This table lists 8 films that contain antimony with their maximum atomic spin moment and density of states near the Fermi level. All values were calculated with PBEsol in VASP.

```
crystal            crystal structure                     film  max. spin moment of an atom (μB)  DOS within 0.2 eV of the Fermi level (states/eV per atom)
Ca3Co6Sb2As4(101)                  –  11 Å, Sb at the surface                             0.144                                                        0.8
FeSb2(010)                      Pnnm                    9.6 Å                             1.836                                                        0.7
NaMnSb(100)                   P4/nmm                    8.7 Å                             3.218                                                        0.7
FeSb(10-10)                NiAs type                   13.7 Å                             1.780                                                        1.1
MnPtSb2(11-20)                     –   8 Å, Pt at the surface                             2.421                                                        0.6
NaFe2Sb2(100)                 I4/mmm                    5.2 Å                             2.452                                                        0.5
CrPtSbP(10-10)                     –    7 Å, P at the surface                             3.119                                                        0.6
HoSb(110)                  rock salt                    4.3 Å                             3.577                                                        2.0
```

No clear connection between density of states near the Fermi level and maximum atomic spin moment can be seen in these data. At the top end of the density of states near the Fermi level range stands HoSb(110) with 2.0 states/eV per atom. The bottom end is NaFe2Sb2(100) with 0.5 states/eV per atom.